Crystals of space group P-6m2 and their calculated volume per atom and bulk modulus

The following table contains volume per atom and bulk modulus for 18 crystals of space group P-6m2. The values were calculated with UPET 0.3.1 at the PET-OMAD-S level. Unlike the other values, the mean atomic mass follows from the chemical formula.

```
crystal    volume per atom (Å³)  bulk modulus (GPa)  mean atomic mass (u)
Li7Zn                      17.6                17.3                    14
K2Be2BiAs                  25.5                33.1                    63
Sn2SbI                     32.7                33.6                   122
MgCdAsCl                   25.0                49.4                    62
BaSrO2                     18.3                78.3                    64
MgBe7                       9.6                94.1                    11
Ti4ZnSnN2                  13.3               140.3                    50
Nb4Se3S                    16.7               153.2                    80
Sc5GaN6                    12.8               165.5                    32
NiCu3                      11.0               167.7                    62
Sc3AlN4                    12.4               171.2                    27
Cu6RhIr                    12.0               191.1                    85
GaIr2As                    16.1               193.1                   132
TiNbC2                     12.5               212.0                    41
HfTi2NbN4                  10.1               258.1                    53
HfNb3N4                    10.7               277.9                    64
PtRu5                      13.6               308.5                   117
VW3N4                       9.7               351.2                    82
```

The bulk modulus ranges from 17.3 GPa for Li7Zn to 351.2 GPa for VW3N4. Crystals with a higher bulk modulus tend to have a smaller volume per atom. An exception is formed by PtRu5 and MgBe7: the bulk modulus of PtRu5 (308.5 GPa) is higher than that of MgBe7 (94.1 GPa), yet its volume per atom (13.6 Å³) is larger than that of MgBe7 (9.6 Å³).